## Crystals that contain oxygen: effective hole mass, effective electron mass and band gap

For 9 crystals that contain oxygen, the effective hole mass, effective electron mass and band gap given here were calculated with r2SCAN+rVV10, using the unnamed plane-wave code. Before these calculations, the structures were relaxed with PBEsol. The mean atomic mass is taken from the formula of each crystal, not from the calculations.

```
crystal             hole mass (mₑ)  electron mass (mₑ)  band gap (eV)  mean atomic mass (u)
Mn2Sb2O7 (Fd-3m)               4.2                2.42            0.6                 42.31
MnCoC2O6 (R-3)                 3.6                2.18            1.2                 23.39
BaHfIn2O6 (P4/mmm)             0.7                0.63            1.4                 64.15
La2Mn2O7 (Fd-3m)               2.2                1.02            1.4                 45.43
Nb2Mn2O7 (C2/m)                1.6                1.60            1.5                 37.06
Y2Mn2O7 (Fd-3m)                1.8                1.02            1.9                 36.33
Lu2Mn2O7 (Fd-3m)               1.6                0.99            1.9                 51.98
MnCdC2O6 (R-3)                 3.6                0.75            2.5                 28.74
BaSrZn2S2O2 (Amm2)             0.7                0.43            2.7                 56.48
```

The band gap and the effective electron mass tend to move in opposite directions: a larger band gap usually comes with a smaller effective electron mass. Y2Mn2O7 goes against this trend. Its band gap is larger than that of BaHfIn2O6, 1.9 eV against 1.4 eV. Yet its effective electron mass is larger, 1.02 mₑ against 0.63 mₑ. The effective electron mass is largest for Mn2Sb2O7 and smallest for BaSrZn2S2O2, with values of 2.42 mₑ and 0.43 mₑ.

Some of the crystals here exist only on paper, and calculations of this kind cannot show whether all of them can be made.